**Crystals of space group Fm-3m that contain tin: band gaps**

The band gaps of 15 crystals of space group Fm-3m that contain tin were calculated with PBEsol in FLEUR and are tabulated below. Mean atomic mass is fixed by the formula and needs no calculation.

```
crystal    mean atomic mass (u)  band gap (eV)
Cs2SnBr6                     96          1.264
Sr2TiSnO6                    44          3.183
Ti3Sn                        66          0.000
ZrGe2SnO6                    45          1.579
TiSnPb2O6                    68          2.568
Rb2SnBr6                     85          1.116
LaYSn6                      118          0.000
Rb2SnI6                     117          0.000
Ba2TiSnO6                    54          2.964
Rb2SnCl6                     56          2.433
Zr3Sn                        98          0.000
Sr2ZrSnO6                    48          4.136
Sr2HfSnO6                    57          4.010
Ni3Sn                        74          0.000
Cs2GeSnI6                   122          0.202
```

In most cases the mean atomic mass is lower where the band gap is larger. The tendency does not hold for Cs2SnBr6 and Ti3Sn: the band gap of Cs2SnBr6 is larger (1.264 eV against 0.000 eV), while its mean atomic mass is higher (96 u against 66 u). Sr2HfSnO6 and ZrGe2SnO6 also depart from the tendency: Sr2HfSnO6 has the larger band gap (4.010 eV against 1.579 eV), yet its mean atomic mass is higher (57 u against 45 u). Along Sr2TiSnO6 3.183 eV, Sr2ZrSnO6 4.136 eV, Sr2HfSnO6 4.010 eV, with one element descending its group, the band gap shows no uniform trend. Crystals that contain strontium, 3 in number, average a band gap of 3.776 eV, the others 1.010 eV.